## Mean nearest-neighbour distance and minimum direct gap for a set of crystals of space group Cm

Here are 9 crystals of space group Cm with their mean nearest-neighbour distance and minimum direct gap. None of these numbers were measured. They come from PBEsol calculations run in VASP 6.6.1. No calculation went into the mean atomic mass. The formula determines it.

| crystal | mean nearest-neighbour distance (Å) | minimum direct gap (eV) | mean atomic mass (u) |
|---|---|---|---|
| LaP3O8 | 1.6616 | 4.2 | 30 |
| Sc2Al3InN6 | 2.0801 | 1.9 | 31 |
| Al4GaAsP4 | 2.3737 | 1.7 | 38 |
| BaSr3Si4N8 | 1.9530 | 2.8 | 39 |
| Al5As3P2 | 2.4054 | 1.7 | 42 |
| Al3Ga3As4P2 | 2.4019 | 1.1 | 54 |
| AlGaIn4P6 | 2.4592 | 1.0 | 62 |
| SnSeS | 2.6208 | 0.4 | 77 |
| Mg3PbTe2Se2 | 2.6699 | 2.1 | 87 |

Sort the crystals by mean nearest-neighbour distance, and the mean atomic mass mostly climbs along with it. Sc2Al3InN6 and BaSr3Si4N8 go against the trend. The mean nearest-neighbour distance is 2.0801 Å for Sc2Al3InN6 and 1.9530 Å for BaSr3Si4N8. But the mean atomic mass is 31 u for Sc2Al3InN6 and 39 u for BaSr3Si4N8, so it is lower for Sc2Al3InN6. The mean nearest-neighbour distance ranges from 1.6616 Å for LaP3O8 up to 2.6699 Å for Mg3PbTe2Se2.

One caution applies. Some of these crystals exist only on paper, and calculations like these do not reveal which ones can be made.